## Crystals that contain indium: calculated elastic constant C33 and elastic constant C44

Calculations with CP2K 2026.2 at the PBE level yielded the elastic constant C33 and elastic constant C44 reported below for 17 crystals that contain indium. The column of mean atomic masses is derived from the formulas and is not a result of the calculations.

```
crystal    structure  C33 (GPa)  mean atomic mass (u)  C44 (GPa)
ScAlInN3        P3m1     416.23                 38.13      102.5
AlGaIn2O6         R3     258.48                 42.23       67.4
InAlN2        P4/mmm     305.64                 42.45      168.8
InPS4            I-4      31.26                 45.67       16.7
InBP2           P3m1     245.25                 46.89       40.1
InBP2          P-4m2     190.69                 46.89       66.1
InBP2            R3m     228.26                 46.89       44.5
LuGaIn2O6      P-6m2     226.68                 57.03       62.0
GaInP2          P3m1     143.07                 61.62       31.6
In2PN           P3m1     153.57                 68.66       27.0
InBSbP          P3m1     188.15                 69.59       32.0
InP         wurtzite     118.60                 72.90       25.6
GaInAs2        P-4m2      84.08                 83.60       39.6
Li2InPb       P4/mmm      55.76                 83.97       21.6
InAlSb2          R3m      82.88                 96.33       21.3
ZnGaInTe4        I-4      40.79                108.62       20.3
InSb        wurtzite      74.43                118.29       15.7
```

The highest elastic constant C33 in the table is found for ScAlInN3, at 416.23 GPa, and the lowest for InPS4, at 31.26 GPa. In general, a higher elastic constant C44 goes along with a higher elastic constant C33 in this set. Not all pairs follow the trend. For InBP2 (P-4m2), the elastic constant C44 is higher than for InBP2 (P3m1) (66.1 GPa against 40.1 GPa), while the elastic constant C33 of InBP2 (P-4m2) (190.69 GPa) is lower than that of InBP2 (P3m1) (245.25 GPa). Averaged over the 3 crystals that contain nitrogen, the elastic constant C33 is 291.81 GPa, compared with 140.60 GPa for the others. While the elastic constant C44 hardly differs between InBP2 (P3m1) (40.1 GPa) and GaInAs2 (39.6 GPa), the elastic constant C33 does, being 245.25 GPa for the former and 84.08 GPa for the latter.